# Calculated change in volume per atom and maximum atomic spin moment for point defects in crystals that contain aluminium

For 11 point defects in crystals that contain aluminium we calculated the change in volume per atom and maximum atomic spin moment with PBEsol in VASP 6.6.1, and the results are gathered in the table below.

```
crystal    crystal structure                      defect  change in volume (%)  max. spin moment of an atom (μB)
Al3NiPtRh               P4mm                    16.7% Fe                  -0.6                               2.9
VAl3                  I4/mmm                    11.1% Cr                  -0.4                               0.7
Al2FeIr              Heusler                    12.5% Zn                   0.4                               0.7
Al3InO6                   Cm                     5.56% N                   0.8                               0.4
AlGaO3                  P2_1                     5.56% N                   1.1                               0.5
Al7GaN8                   Pm                     6.25% C                   1.1                               0.3
AlCo2Ni               I4/mmm  Pd-doped, cell of 32 atoms                   1.5                               1.1
MnAl2Ni3              P4/mmm  Ga-doped, cell of 24 atoms                   2.4                               3.4
Mn2AlB2                 Cmmm                      10% Mo                   3.0                               0.5
AlFe3H                 Pm-3m                      25% Cd                   3.0                               2.1
Al2O3                   R-3c                     16.7% P                  22.4                               0.3
```

Knowing the maximum atomic spin moment of a crystal here does not tell you much about its change in volume per atom, since the two are not related in any obvious way.